The following table holds maximum atomic spin moment and gap between filled and empty levels of 7 point defects in crystals that contain oxygen, as computed with PBEsol in the unnamed plane-wave code.

| crystal | crystal structure | defect | max. spin moment of an atom (μB) | gap between filled and empty levels (eV) |
|---|---|---|---|---|
| Ga4SiSnO10 | Amm2 | 5% N | 0.53 | 0.5 |
| CaFeP2O7 | P-1 | As-doped, cell of 44 atoms | 3.38 | 0.4 |
| LiO | P6_3/mmc | close pair of Co dopants, cell of 72 atoms | 1.70 | 0.3 |
| BeO | P4_2/mnm | Au-doped, cell of 64 atoms | 0.42 | 0.2 |
| ZnIn2O4 | spinel | Zn vacancy, cell of 27 atoms | 0.35 | 0.0 |
| CaWO4 | I4_1/a | 25% Bi | 0.16 | 0.0 |
| ZrO2 | P4_2/nmc | Ga-doped, cell of 24 atoms | 0.12 | 0.0 |

The gap between filled and empty levels and the maximum atomic spin moment tend to rise together here: a larger gap between filled and empty levels usually comes with a larger maximum atomic spin moment. Not every pair follows the pattern. For Ga4SiSnO10 with 5% N and As-doped CaFeP2O7, the gaps between filled and empty levels are 0.5 eV and 0.4 eV, so Ga4SiSnO10 with 5% N has the larger gap between filled and empty levels, yet the maximum atomic spin moments are 0.53 μB and 3.38 μB, and the maximum atomic spin moment of Ga4SiSnO10 with 5% N is the smaller one.